The band gaps given below for 8 crystals that contain cadmium were obtained from TASK calculations performed with GPAW 26.7.0. The structures employed here were taken from earlier relaxations performed with PBEsol. The mean atomic mass is fixed by the chemical formula and is therefore not a result of the calculations.

```
crystal      structure  band gap (eV)  mean atomic mass (u)
Cd2GeSnO6           R3            2.3                  51.2
Mg3Cd3P4         P-42m            1.8                  53.4
Be2CdHgS4         P3m1            2.0                  57.4
Ba3CdSn4O12       Pmm2            2.4                  59.6
CdZnS2           P-4m2            3.0                  60.5
Mg4CdTe5           R3m            3.1                  84.8
Cd4TeSe2S         P3m1            1.4                  95.9
HgCdTe2         Pmn2_1            0.9                 142.1
```

For the crystals considered here, knowing the mean atomic mass gives little indication of the band gap. The band gap ranges from 0.9 eV for HgCdTe2 to 3.1 eV for Mg4CdTe5.